Calculation setup: TPSS, code VASP 6.6.1. The table gives volume per atom, band gap and density for 11 crystals of space group P3m1.

| crystal | volume per atom (Å³) | band gap (eV) | density (g/cm³) |
|---|---|---|---|
| YScInN3 | 12.989 | 1.2 | 6.19 |
| MgZn2Se3 | 24.292 | 1.6 | 4.47 |
| InAlN2 | 13.149 | 0.8 | 5.36 |
| WSiC2 | 11.681 | 0.0 | 8.39 |
| VWC | 11.600 | 0.0 | 11.78 |
| Al3PN2 | 13.317 | 0.0 | 2.91 |
| AlGa3As2N2 | 16.660 | 0.0 | 5.16 |
| Si3GeSnC3 | 14.186 | 0.0 | 4.56 |
| TaSi2C3 | 11.683 | 0.0 | 6.47 |
| K2GeSnSb2 | 34.588 | 0.2 | 4.11 |
| MgCd2AsP | 21.603 | 0.2 | 5.46 |

The volume per atom of K2GeSnSb2 is the largest in the set (34.588 Å³), and that of VWC is the smallest (11.600 Å³). As density goes up, volume per atom mostly goes down: entries with a higher density usually show a smaller volume per atom. The tendency breaks for MgCd2AsP and Al3PN2. Although the density of MgCd2AsP (5.46 g/cm³) is higher than that of Al3PN2 (2.91 g/cm³), the volume per atom of MgCd2AsP (21.603 Å³) is larger than that of Al3PN2 (13.317 Å³). Why is MgCd2AsP denser than Al3PN2 with a larger volume per atom? The average atomic mass is 71 u for MgCd2AsP and 23 u for Al3PN2, and density is that mass over the volume per atom. The mass term wins. The 4 crystals that contain carbon have a mean volume per atom of 12.287 Å³, the rest a mean of 19.514 Å³.